# Elastic constant C12, elastic constant C11 and maximum zone-centre phonon frequency without LO shift of crystals of four elements

10 crystals of four elements listed. Their elastic constant C12, elastic constant C11 and maximum zone-centre phonon frequency without LO shift were calculated with PET-OMat-S, run in UPET. Mean atomic mass here is a formula value, not an output of the runs.

| crystal | structure | C12 (GPa) | C11 (GPa) | max. phonon at Γ, no LO shift (cm⁻¹) | mean atomic mass (u) |
|---|---|---|---|---|---|
| Hg2SnTe2Se | P-3m1 | 34.3 | 59.6 | 120.67 | 142 |
| ZrHfAlCu | F-43m | 100.2 | 69.0 | 239.37 | 90 |
| TiNb3Al4Ru8 | R-3m | 147.9 | 358.3 | 320.40 | 78 |
| TiIn2CoN4 | P-6m2 | 124.6 | 196.6 | 548.11 | 49 |
| TiTaNb5N7 | I4mm | 308.7 | 471.7 | 565.95 | 57 |
| Ti4Cr2CN | P-3m1 | 194.5 | 215.5 | 596.43 | 40 |
| RbYCr2O6 | P4/mmm | 152.9 | 178.8 | 606.17 | 37 |
| Ta6VSiC4 | P-6m2 | 181.5 | 375.7 | 642.63 | 101 |
| ScAl2InN4 | P3m1 | 98.7 | 255.3 | 773.87 | 34 |
| Li12ReMoN8 | P-4m2 | 47.0 | 179.1 | 847.98 | 22 |

Li12ReMoN8 has the highest maximum zone-centre phonon frequency without LO shift in the table, 847.98 cm⁻¹. Hg2SnTe2Se has the lowest, 120.67 cm⁻¹. Most crystals here follow one pattern. The higher the maximum zone-centre phonon frequency without LO shift, the lower the mean atomic mass. A few break it. Compare Ta6VSiC4 and TiIn2CoN4. Ta6VSiC4 has the higher maximum zone-centre phonon frequency without LO shift, 642.63 cm⁻¹ against 548.11 cm⁻¹. But its mean atomic mass is higher, 101 u against 49 u.

Some of these crystals exist only on paper. Whether all of them can be made is not shown by these calculations.